Calculated density, volume per atom, formation energy and band gap of crystals of space group Pnma

SIESTA calculations with PW91 supplied the density, volume per atom, formation energy and band gap of the 9 crystals of space group Pnma tabulated below.

| crystal | density (g/cm³) | volume per atom (Å³) | formation energy (eV/atom) | band gap (eV) |
|---|---|---|---|---|
| LaScO3 | 5.696 | 13.518 | −3.7589 | 3.9 |
| LiMnPO4 | 3.378 | 11.014 | −2.2166 | 2.4 |
| YPt | 10.614 | 22.214 | −1.3004 | 0.0 |
| SrH2 | 3.308 | 14.998 | −0.6989 | 3.1 |
| CaH2 | 1.970 | 11.826 | −0.6932 | 3.0 |
| BaH2 | 4.148 | 18.595 | −0.6734 | 2.9 |
| PtSi | 11.892 | 15.581 | −0.6304 | 0.0 |
| CuSbS2 | 4.772 | 21.700 | −0.2622 | 0.7 |
| MgH2 | 1.749 | 8.331 | −0.1907 | 2.0 |

Crystals with a larger volume per atom tend to have a higher density as well. Compared with LaScO3, BaH2 has a larger volume per atom, 18.595 Å³ against 13.518 Å³. Even so, its density of 4.148 g/cm³ is lower than that of LaScO3, 5.696 g/cm³. Density is the mean atomic mass divided by the volume per atom. With the mass in u and the volume in Å³, multiplying by 1.6605 gives g/cm³. Down one group of the periodic table, with only one element changed, the volume per atom rises at each step: MgH2 8.331 Å³, CaH2 11.826 Å³, SrH2 14.998 Å³, BaH2 18.595 Å³. Between MgH2, at 8.331 Å³, and YPt, at 22.214 Å³, lie all other volumes per atom of the table. As a rule, band gaps from PW91 fall below the measured ones. Compared with measurements, PW91 usually gives slightly larger volumes and therefore slightly lower densities.